# A table of longitudinal speed of sound, Young's modulus, elastic constant C33 and elastic constant C12 for crystals of three elements

In this example, MACE and MACE-MPA-0 were used to calculate the longitudinal speed of sound, Young's modulus, elastic constant C33 and elastic constant C12 for 10 crystals of three elements, and the results are collected in the table below.

| crystal | structure | longitudinal speed of sound (km/s) | Young's modulus (GPa) | C33 (GPa) | C12 (GPa) |
|---|---|---|---|---|---|
| CsTe2Se6 | R-3m | 2.314 | 11.02 | 45.44 | 11.96 |
| Y2Te2O | P-6m2 | 3.299 | 17.92 | 124.11 | 59.61 |
| Ag3PO3 | R3c | 3.680 | 41.59 | 151.21 | 54.94 |
| In3Pd8Bi | P-6m2 | 3.617 | 60.06 | 194.62 | 127.61 |
| ZnCoTe2 | R-3m | 3.548 | 65.08 | 80.17 | 40.05 |
| TiPdSi | P4/nmm | 5.593 | 142.89 | 162.43 | 128.84 |
| ZrGeO4 | I-4m2 | 6.948 | 143.67 | 229.01 | 108.10 |
| Al2Pd9Ge | P4/mmm | 4.783 | 151.54 | 197.50 | 129.35 |
| Ti2MnFe | P4/mmm | 6.622 | 216.44 | 348.35 | 96.09 |
| Co2Ni9Pt | P4/mmm | 5.928 | 266.80 | 311.22 | 176.44 |

As a general pattern, the elastic constant C33 tends to be higher where the Young's modulus is higher. Some crystals may not follow it. Looking closely, ZnCoTe2 and Ag3PO3 do not fit the pattern. The Young's modulus is 65.08 GPa for ZnCoTe2 and 41.59 GPa for Ag3PO3, while the elastic constant C33 is 80.17 GPa for ZnCoTe2 and 151.21 GPa for Ag3PO3, so the elastic constant C33 of ZnCoTe2 is lower.